## Crystals of space group I-4 that contain oxygen: refractive index and heat capacity at 300 K

Collected below are 17 crystals of space group I-4 that contain oxygen and their refractive index and heat capacity at 300 K, each value the result of a PBEsol calculation in VASP.

| crystal | long-wavelength refractive index | isobaric heat capacity at 300 K (J/(K·mol of atoms)) |
|---|---|---|
| SiGeO4 | 1.58 | 16.40 |
| BeSO4 | 1.55 | 14.42 |
| CdSO4 | 1.55 | 16.93 |
| BaW2PbO8 | 2.07 | 19.93 |
| ZrHfGe2O8 | 2.20 | 18.13 |
| BaSrMo2O8 | 1.93 | 19.61 |
| ZnSO4 | 1.55 | 16.54 |
| BPO4 | 1.62 | 13.30 |
| SrMo2PbO8 | 2.14 | 19.77 |
| CaMo2PbO8 | 2.20 | 19.69 |
| SrW2PbO8 | 2.09 | 19.72 |
| Ba2WMoO8 | 1.90 | 19.70 |
| Sr2WMoO8 | 1.92 | 19.44 |
| BaMo2PbO8 | 2.12 | 20.00 |
| Ca2WMoO8 | 2.01 | 19.15 |
| Zr2SiGeO8 | 2.18 | 17.44 |
| WMoPb2O8 | 2.30 | 20.07 |

By and large, the higher the refractive index, the higher the heat capacity at 300 K. Not every pair fits. With a refractive index of 2.18, Zr2SiGeO8 is ahead of Ba2WMoO8 at 1.90, but its heat capacity at 300 K of 17.44 J/(K·mol of atoms) is lower than the 19.70 J/(K·mol of atoms) of Ba2WMoO8. The comparison of ZrHfGe2O8 with BaW2PbO8 runs against the trend as well. Although ZrHfGe2O8 has the higher refractive index (2.20 versus 2.07), the heat capacity at 300 K of ZrHfGe2O8, at 18.13 J/(K·mol of atoms), is lower than the 19.93 J/(K·mol of atoms) found for BaW2PbO8.